# The ionisation energy, electron affinity and minimum direct gap of films that contain aluminium

The table lists 10 films that contain aluminium with their ionisation energy, electron affinity and minimum direct gap. All values were calculated with SCAN in GPAW 26.7.0. Before these calculations, the structures had been relaxed with r2SCAN.

<table>
<tr><th>crystal</th><th>crystal structure</th><th>film</th><th>ionisation energy (eV)</th><th>electron affinity (eV)</th><th>minimum direct gap (eV)</th></tr>
<tr><td>Al3AsPN(11-20)</td><td>P3m1</td><td>7.3 Å</td><td>5.509</td><td>3.820</td><td>1.688</td></tr>
<tr><td>Al2GaAs3(010)</td><td>Imm2</td><td>12.2 Å</td><td>5.393</td><td>4.086</td><td>1.932</td></tr>
<tr><td>Al2SbAs(110)</td><td>–</td><td>9 Å, As at the surface</td><td>5.212</td><td>4.093</td><td>1.254</td></tr>
<tr><td>AlSb(110)</td><td>–</td><td>9 Å, Sb at the surface</td><td>5.105</td><td>4.122</td><td>1.526</td></tr>
<tr><td>AlGaInAs3(010)</td><td>Imm2</td><td>10.3 Å</td><td>5.172</td><td>4.176</td><td>1.292</td></tr>
<tr><td>Al2SbP(110)</td><td>–</td><td>9 Å, P at the surface</td><td>5.268</td><td>4.236</td><td>1.032</td></tr>
<tr><td>AlAs(110)</td><td>zinc blende</td><td>12.1 Å</td><td>5.598</td><td>4.263</td><td>1.911</td></tr>
<tr><td>AlGaBAs3(11-20)</td><td>P3m1</td><td>9.6 Å</td><td>5.216</td><td>4.362</td><td>1.093</td></tr>
<tr><td>AlGeP(11-20)</td><td>P3m1</td><td>9.8 Å</td><td>5.256</td><td>4.708</td><td>0.634</td></tr>
<tr><td>Al2GaAsP2(11-20)</td><td>P3m1</td><td>5.9 Å</td><td>5.712</td><td>5.047</td><td>0.777</td></tr>
</table>

At the top of the range in ionisation energy is Al2GaAsP2(11-20), with 5.712 eV. At the bottom is AlSb(110), with 5.105 eV. No clear link between the ionisation energy and the electron affinity appears in these results.